We calculated the ionisation energy, electron affinity and band gap of 9 films that contain aluminium with PBE+D3(BJ). The calculations used GPAW 26.7.0. The table gives the results. Structural relaxation was done separately, with LDA.

```
crystal          crystal structure                     film  ionisation energy (eV)  electron affinity (eV)  band gap (eV)
AlN(10-10)                wurtzite                   10.7 Å                   5.596                   2.870          2.726
GaAlP2(11-20)                 P3m1                    9.6 Å                   5.540                   3.797          1.742
AlIn2As2P(010)                  Cm                    4.1 Å                   5.335                   3.606          1.729
Al4As3P(10-10)                   –   14 Å, P at the surface                   5.450                   3.880          1.570
AlAs(10-10)                      –  14 Å, As at the surface                   5.306                   3.847          1.458
AlInAsP(11-20)                 R3m                    8.1 Å                   5.344                   4.048          1.296
Al4As3N(10-10)                   –   14 Å, N at the surface                   4.712                   3.666          1.046
Al2InAs3(100)                I-4m2                    8.2 Å                   5.124                   4.106          1.019
Al4SbAs3(10-10)                  –  14 Å, Sb at the surface                   4.416                   3.761          0.655
```

The band gap largely follows the ionisation energy. Crystals with a higher ionisation energy mostly show a larger band gap. An exception is Al4As3P(10-10). Its ionisation energy of 5.450 eV is higher than the 5.335 eV of AlIn2As2P(010). Its band gap of 1.570 eV is smaller than the 1.729 eV of AlIn2As2P(010).